For this screening we calculated the density and minimum direct gap of 18 crystals that contain aluminium using PBE as implemented in SIESTA 5.4.2, and the results are collected in the table. PBE usually gives volumes slightly larger than measured, so densities come out slightly too low. The calculations cover every crystal listed, but they don't show whether each one can be made, and some exist only on paper so far.

```
crystal	density (g/cm³)	minimum direct gap (eV)
Al5AsP4 (Imm2)	2.566	1.4
Al5In2P7 (R3m)	3.042	1.8
LaYAl2O6 (P4/mmm)	5.841	3.5
Al2Ga3Sb2As3 (I-4m2)	4.564	0.2
KAlSiO4 (P6_3)	2.515	4.6
Al3GaSb2As2 (Fmm2)	4.159	0.5
AlAuO2 (P6_3/mmc)	9.176	2.0
Al6GaP7 (I-4m2)	2.520	1.6
SrHfAl2O6 (R32)	6.555	3.7
Sr2TaAlO6 (P4/mmm)	6.442	1.6
Al3As2P (I-4m2)	3.158	1.9
LiAlO2 (R-3m)	3.263	6.1
Al2O3 (C2/m)	3.506	4.7
AlP (R-3m)	2.216	0.8
LaAl2BiO6 (R32)	7.387	2.7
Al2GaInSb4 (P-4m2)	4.705	0.3
AlIn2N3 (Imm2)	5.808	0.5
La2YAlO6 (P4/mmm)	5.928	1.9
```

There is no clear link between the density and the minimum direct gap in these results. Close in density (5.841 g/cm³ and 5.808 g/cm³), LaYAl2O6 and AlIn2N3 still end up well apart in minimum direct gap (3.5 eV and 0.5 eV). Averaged over the 9 crystals that contain oxygen, the minimum direct gap is 3.4 eV. For the others it is 1.0 eV.